# Table of minimum optical phonon frequency, bulk modulus and mean nearest-neighbour distance for crystals that contain titanium

For 15 crystals that contain titanium, we worked out the minimum optical phonon frequency, bulk modulus and mean nearest-neighbour distance. The method was PET-OMAD-S, and the program was UPET. The table shows the values.

```json
[
  {"crystal": "TiAlWC (P-6m2)", "min. optical phonon at Γ (cm⁻¹)": 67, "bulk modulus (GPa)": 169.2, "mean nearest-neighbour distance (Å)": 2.27},
  {"crystal": "HfTi3C4 (P-43m)", "min. optical phonon at Γ (cm⁻¹)": 149, "bulk modulus (GPa)": 160.7, "mean nearest-neighbour distance (Å)": 2.05},
  {"crystal": "Ti3MoSi2C6 (C2)", "min. optical phonon at Γ (cm⁻¹)": 177, "bulk modulus (GPa)": 187.1, "mean nearest-neighbour distance (Å)": 1.94},
  {"crystal": "TiTa2C3 (Immm)", "min. optical phonon at Γ (cm⁻¹)": 133, "bulk modulus (GPa)": 280.1, "mean nearest-neighbour distance (Å)": 2.19},
  {"crystal": "TiNbC (R3m)", "min. optical phonon at Γ (cm⁻¹)": 232, "bulk modulus (GPa)": 165.1, "mean nearest-neighbour distance (Å)": 2.12},
  {"crystal": "TiNbMo2 (F-43m)", "min. optical phonon at Γ (cm⁻¹)": 183, "bulk modulus (GPa)": 188.1, "mean nearest-neighbour distance (Å)": 2.74},
  {"crystal": "Ti2GaB (P6_3/mmc)", "min. optical phonon at Γ (cm⁻¹)": 86, "bulk modulus (GPa)": 111.3, "mean nearest-neighbour distance (Å)": 2.34},
  {"crystal": "Ti4NbN5 (C2/m)", "min. optical phonon at Γ (cm⁻¹)": 100, "bulk modulus (GPa)": 270.9, "mean nearest-neighbour distance (Å)": 2.10},
  {"crystal": "Ti3AlC (Pm-3m)", "min. optical phonon at Γ (cm⁻¹)": 250, "bulk modulus (GPa)": 148.6, "mean nearest-neighbour distance (Å)": 2.24},
  {"crystal": "TiNb3Si2C6 (P3m1)", "min. optical phonon at Γ (cm⁻¹)": 54, "bulk modulus (GPa)": 191.1, "mean nearest-neighbour distance (Å)": 1.98},
  {"crystal": "Ti4Fe2O (C2/m)", "min. optical phonon at Γ (cm⁻¹)": 79, "bulk modulus (GPa)": 165.7, "mean nearest-neighbour distance (Å)": 1.98},
  {"crystal": "Hf4TiTa5Si6 (P3)", "min. optical phonon at Γ (cm⁻¹)": 58, "bulk modulus (GPa)": 166.2, "mean nearest-neighbour distance (Å)": 2.62},
  {"crystal": "TiTaRuW (F-43m)", "min. optical phonon at Γ (cm⁻¹)": 146, "bulk modulus (GPa)": 226.7, "mean nearest-neighbour distance (Å)": 2.71},
  {"crystal": "Ti4VC5 (R-3m)", "min. optical phonon at Γ (cm⁻¹)": 140, "bulk modulus (GPa)": 264.1, "mean nearest-neighbour distance (Å)": 2.12},
  {"crystal": "Ti2SiGe (Pmmm)", "min. optical phonon at Γ (cm⁻¹)": 118, "bulk modulus (GPa)": 127.7, "mean nearest-neighbour distance (Å)": 2.62}
]
```

In this table, the bulk modulus and the minimum optical phonon frequency do not seem to be related. TiNbMo2 and TiNb3Si2C6 have almost the same bulk modulus, 188.1 GPa and 191.1 GPa. But their minimum optical phonon frequency is clearly different: 183 cm⁻¹ for TiNbMo2 and 54 cm⁻¹ for TiNb3Si2C6.